For 10 crystals that contain lutetium, the density and volume per atom were obtained from PET-OMat-S calculations carried out with UPET, and the results are collected in the following table. The mean atomic mass is not a result of the calculations but follows directly from the chemical formula.

```
crystal,structure,density (g/cm³),mean atomic mass (u),volume per atom (Å³)
LuYSi2O7,C2,5.02,39.28,12.99
LuF3,ReO3 type,5.02,57.99,19.18
LiLu4ScS8,F-43m,5.02,72.02,23.81
Lu2VAsO8,I-4m2,6.45,50.32,12.95
LuAlO3,R3m,7.26,49.99,11.44
NaLuO2,I4_1/amd,7.41,57.49,12.89
LaLuCrGa6,F-43m,7.50,87.13,19.28
LuSi,Cmcm,8.32,101.53,20.26
LuCd,CsCl type,9.64,143.69,24.75
LuPdBi,half-Heusler,11.04,163.46,24.58
```

A higher mean atomic mass is usually accompanied by a larger volume per atom in this table. An exception is NaLuO2 compared with LuYSi2O7. Its mean atomic mass is higher: 57.49 u versus 39.28 u. Its volume per atom is smaller: 12.89 Å³ versus 12.99 Å³. Although the mean atomic mass of LuF3 (57.99 u) is close to that of NaLuO2 (57.49 u), the two differ markedly in volume per atom, with 19.18 Å³ and 12.89 Å³.